## Table of density and mean nearest-neighbour distance: crystals of three elements

I used UPET 0.3.1 with PET-OMat-S to calculate the density and mean nearest-neighbour distance of the 9 crystals of three elements in this table. Unlike the other columns, the mean atomic mass follows directly from the formula.

```
crystal,structure,density (g/cm³),mean nearest-neighbour distance (Å),mean atomic mass (u)
SiGeO4,I-4,2.858,1.6565,27.5
HfTi3O8,Pm,3.465,1.8722,37.5
Ge2N2O,Cmc2_1,4.397,1.8042,37.9
CaBe2As2,P-3m1,3.861,2.4602,41.6
GaNi4Ge3,Im-3m,8.436,2.5559,65.3
Ca2Pd2Ge,Fdd2,5.527,2.7226,73.1
ScHf3N4,Pm-3m,11.404,2.2627,79.6
PrAg2Si2,I4/mmm,7.037,2.6291,82.6
ZrHfZn6,I4mm,8.256,2.7650,82.7
```

I get the largest mean nearest-neighbour distance for ZrHfZn6, at 2.7650 Å, and the smallest mean nearest-neighbour distance for SiGeO4, at 1.6565 Å. On the whole, the mean atomic mass is higher where the mean nearest-neighbour distance is larger. GaNi4Ge3 and ScHf3N4 go against this. GaNi4Ge3 has the larger mean nearest-neighbour distance of the two, 2.5559 Å compared with 2.2627 Å, but its mean atomic mass, 65.3 u, is lower than the 79.6 u of ScHf3N4.